### Longitudinal speed of sound and minimum direct gap computed for a set of crystals that contain oxygen

For 12 crystals that contain oxygen, the longitudinal speed of sound and minimum direct gap were calculated with BEEF-vdW in VASP and are given in the table.

| crystal | structure | longitudinal speed of sound (km/s) | minimum direct gap (eV) |
|---|---|---|---|
| SnO2 | I-42d | 2.45 | 2.22 |
| BiO2 | C2/c | 3.19 | 1.19 |
| Sr2Sb2S3O2 | C2/m | 3.95 | 1.30 |
| ScAuO2 | R-3m | 4.85 | 2.23 |
| Sr2PbO4 | I4/mmm | 4.97 | 1.51 |
| CaBiAsO6 | P312 | 5.21 | 1.68 |
| LuGaO3 | cubic perovskite | 6.04 | 3.89 |
| Sr2SiO4 | I4/mmm | 6.62 | 4.65 |
| YGaO3 | cubic perovskite | 7.23 | 3.46 |
| Sr2NbAlO6 | Fm-3m | 7.52 | 3.03 |
| TiO2 | Fd-3m | 7.89 | 3.21 |
| Ca2NbAlO6 | Fm-3m | 8.52 | 3.04 |

In general, the minimum direct gap is larger where the longitudinal speed of sound is higher. An exception appears when Ca2NbAlO6 is compared with Sr2SiO4. With a longitudinal speed of sound of 8.52 km/s against 6.62 km/s, Ca2NbAlO6 has the higher longitudinal speed of sound, while its minimum direct gap (3.04 eV) is smaller than that of Sr2SiO4 (4.65 eV). Ca2NbAlO6 has the highest longitudinal speed of sound in the set, 8.52 km/s, while SnO2 has the lowest longitudinal speed of sound, 2.45 km/s.